**Density, volume per atom and formation energy of crystals of space group P6_3/mmc**

Each row holds one of 10 crystals of space group P6_3/mmc, with its density, volume per atom and formation energy as calculated by SevenNet-0 in SevenNet.

| crystal | density (g/cm³) | volume per atom (Å³) | formation energy (eV/atom) |
|---|---|---|---|
| Ru3Re | 14.32 | 14.185 | −0.0994 |
| Rh3W | 14.09 | 14.515 | −0.3349 |
| Ru2Si | 9.49 | 13.432 | −0.3415 |
| ZrMn2 | 7.70 | 14.457 | −0.1987 |
| LaCrGe3 | 7.05 | 19.269 | −0.4941 |
| TiCr2 | 6.25 | 13.443 | −0.2112 |
| LaAs | 4.90 | 36.233 | −1.3318 |
| BaTiS3 | 3.97 | 23.562 | −1.6890 |
| LiCuS | 3.78 | 15.031 | −0.6798 |
| GeO2 | 2.72 | 21.255 | −1.5433 |

Ru3Re has the highest formation energy in the table, at −0.0994 eV/atom, and BaTiS3 has the lowest, at −1.6890 eV/atom. A higher density generally goes with a higher formation energy in this table. Rh3W breaks the pattern relative to ZrMn2. Its density is higher (14.09 g/cm³ against 7.70 g/cm³), while its formation energy is lower (−0.3349 eV/atom against −0.1987 eV/atom).